For each of 15 crystals of two elements, the table shows the transverse speed of sound, refractive index at 193 nm and longitudinal speed of sound. These figures were computed with r2SCAN, using VASP 6.6.1.

| crystal | structure | transverse speed of sound (km/s) | refractive index at 193 nm | longitudinal speed of sound (km/s) |
|---|---|---|---|---|
| BP | zinc blende | 7.670 | 4.040 | 11.6 |
| AlN | wurtzite | 6.395 | 2.759 | 10.9 |
| VN | rock salt | 5.311 | 2.623 | 9.6 |
| MoSi2 | P6_222 | 5.096 | 2.533 | 8.4 |
| ScN | zinc blende | 3.732 | 2.790 | 7.9 |
| BAs | zinc blende | 5.134 | 2.412 | 7.9 |
| AlRu | CsCl type | 3.850 | 2.293 | 6.9 |
| CaF2 | fluorite | 3.746 | 1.584 | 6.9 |
| SiO2 | P3_221 | 4.109 | 1.669 | 6.1 |
| TaP | I4_1md | 3.358 | 2.592 | 5.9 |
| TiS2 | Fd-3m | 3.286 | 0.971 | 5.6 |
| GaAs | wurtzite | 2.976 | 1.357 | 5.1 |
| IrGe | Pnma | 2.239 | 2.419 | 4.5 |
| IrPb | NiAs type | 1.816 | 1.226 | 3.7 |
| CdTe | P3_121 | 1.694 | 1.191 | 3.3 |

Among these crystals, BP has the highest refractive index at 193 nm (4.040) and TiS2 the lowest refractive index at 193 nm (0.971). Crystals with a higher longitudinal speed of sound tend to have a higher refractive index at 193 nm as well. CaF2 and IrGe go against this. Although CaF2 has the higher longitudinal speed of sound of the two (6.9 km/s and 4.5 km/s), its refractive index at 193 nm of 1.584 is lower than the 2.419 of IrGe.